For 8 films with (100) faces I ran PBEsol calculations in SIESTA. The table gives the resulting net spin moment per atom, density of states near the Fermi level and work function. Structural relaxation was done separately, with PBE.

| crystal | crystal structure | film | net moment per atom (μB) | DOS within 0.2 eV of the Fermi level (states/eV per atom) | work function (eV) |
|---|---|---|---|---|---|
| MnFe6(100) | C2/m | 4.4 Å | 2.506 | 1.4 | 3.92 |
| Ni3Pt(100) | C2/m | 12.7 Å | 0.627 | 1.7 | 5.28 |
| Ni3Pt2(100) | C2/m | 7.5 Å | 0.616 | 1.7 | 5.11 |
| NiPt(100) | C2/m | 8.7 Å | 0.570 | 1.7 | 5.39 |
| VO2(100) | P4_2/mnm | 6.9 Å | 0.329 | 0.4 | 5.66 |
| TiAu3(100) | I4/mmm | 4.3 Å | 0.168 | 0.9 | 5.03 |
| NiPt2Mo(100) | – | 9 Å, Ni at the surface | 0.009 | 1.2 | 4.84 |
| BaCoNiAs2(100) | I-4m2 | 6.1 Å | 0.000 | 0.6 | 3.17 |

The net spin moment per atom and the density of states near the Fermi level tend to rise together in this table. One exception: MnFe6(100) has a larger net spin moment per atom than Ni3Pt2(100), 2.506 μB against 0.616 μB, but its density of states near the Fermi level is lower, 1.4 states/eV per atom against 1.7 states/eV per atom. The 4 crystals that contain platinum have a mean density of states near the Fermi level of 1.6 states/eV per atom. The others average 0.8 states/eV per atom.